Calculated band gaps for crystals of the CdI2 type that contain sulfur

For 6 crystals of the CdI2 type that contain sulfur, the table gives the band gaps calculated with PBEsol in Quantum ESPRESSO 7.5. All calculations start from structures relaxed with PBE+D3(BJ). The mean atomic mass is not a calculated result but follows from the formula.

```
crystal  mean atomic mass (u)  band gap (eV)
SnS2                     60.9          1.105
TiS2                     37.3          0.000
HfS2                     80.9          0.788
MoS2                     53.4          0.000
VS2                      38.4          0.000
ZrS2                     51.8          0.579
```

The series TiS2 0.000 eV, ZrS2 0.579 eV, HfS2 0.788 eV changes one element down a group, and each step raises the band gap. As a rule, a larger band gap goes with a higher mean atomic mass in this table, though not in every case. Not every pair follows this. For SnS2, the band gap is larger than for HfS2 (1.105 eV against 0.788 eV), but the mean atomic mass is lower (60.9 u against 80.9 u).